For 7 crystals of space group P4/mmm, the elastic constant C33, shear modulus and volume per atom were calculated with r2SCAN using the unnamed plane-wave code. The results are given in the table below.

| crystal | C33 (GPa) | shear modulus (GPa) | volume per atom (Å³) |
|---|---|---|---|
| HfTiGe2 | 266.4 | 47.1 | 18.7 |
| TaNbRu2 | 350.2 | 90.3 | 15.9 |
| Al5RhWMo | 259.1 | 72.6 | 14.8 |
| CaCuO2 | 199.4 | 74.2 | 11.6 |
| W2SiC | 506.0 | 88.7 | 13.0 |
| TiWC2 | 783.9 | 234.7 | 10.2 |
| Sc2InN3 | 338.8 | 137.7 | 11.8 |

On the whole, the elastic constant C33 and the shear modulus rose together: crystals whose elastic constant C33 was higher mostly also had a higher shear modulus. Compared with CaCuO2, HfTiGe2 had a higher elastic constant C33 (266.4 GPa against 199.4 GPa) but a lower shear modulus (47.1 GPa against 74.2 GPa), contrary to the trend. Of the crystals in the table, TiWC2 had the highest shear modulus (234.7 GPa) and HfTiGe2 the lowest shear modulus (47.1 GPa).